We calculated the elastic constant C13, longitudinal speed of sound and formation energy of 20 crystals that contain chromium. The method was PET-OMat-S, and the program was UPET. The results fill the table below. The mean atomic mass is bookkeeping. It follows from the formula of each crystal.

```
crystal             C13 (GPa)  longitudinal speed of sound (km/s)  formation energy (eV/atom)  mean atomic mass (u)
CrMoN2 (P-3m1)          223.3                                 8.1                      -0.515                    44
NbCrN2 (R-3m)           199.9                                 7.7                      -0.688                    43
CrMo3N4 (P-3m1)         193.2                                 8.1                      -0.500                    49
CrW4 (R-3m)             191.5                                 5.1                       0.058                   157
ZrCr2MoN4 (P3m1)        186.9                                 7.7                      -0.683                    43
Cr7W6 (R-3m)            184.6                                 5.0                       0.069                   113
CrMo3N4 (P-6m2)         180.8                                 8.2                      -0.486                    49
Zr4NbCrN6 (P-3m1)       177.3                                 7.5                      -1.432                    49
Cr4AlN3 (P6_3/mmc)      170.5                                 7.3                      -0.412                    35
CrFeCN (P3m1)           154.4                                 6.4                       0.029                    33
Ta3Cr3N4 (P4mm)         146.6                                 6.3                      -0.747                    75
ZrCrCN (R3m)            142.3                                 7.9                      -0.723                    42
CrNiP2 (P-3m1)          129.8                                 6.7                      -0.456                    43
VCrAs2 (P-3m1)          105.1                                 4.8                      -0.278                    63
MnCrSbP (P3m1)           56.0                                 4.0                      -0.130                    65
TiCr2Ga5 (I4/mmm)        53.6                                 4.5                      -0.103                    63
NbCr2AlS6 (R3)           45.5                                 6.0                      -0.829                    42
CrCdS2 (R3m)             45.4                                 4.1                      -0.440                    57
Cr5NiTe6 (P-3m1)         33.7                                 3.5                      -0.066                    90
Na3CrI6 (P-31c)           8.4                                 2.2                      -1.024                    88
```

At the top for elastic constant C13 stands CrMoN2, with 223.3 GPa. At the bottom stands Na3CrI6, with 8.4 GPa. In most cases, the crystal with the higher longitudinal speed of sound also has the higher elastic constant C13.

ZrCrCN and CrW4 go against the trend. The longitudinal speed of sound is 7.9 km/s for ZrCrCN and 5.1 km/s for CrW4. But the elastic constant C13 is 142.3 GPa for ZrCrCN and 191.5 GPa for CrW4, so it is lower for ZrCrCN. 10 crystals in the table contain nitrogen. Their mean elastic constant C13 is 177.5 GPa. For the rest, it is 85.4 GPa. These are calculated results. They do not show whether all of the crystals can be made, and some of them exist only on paper.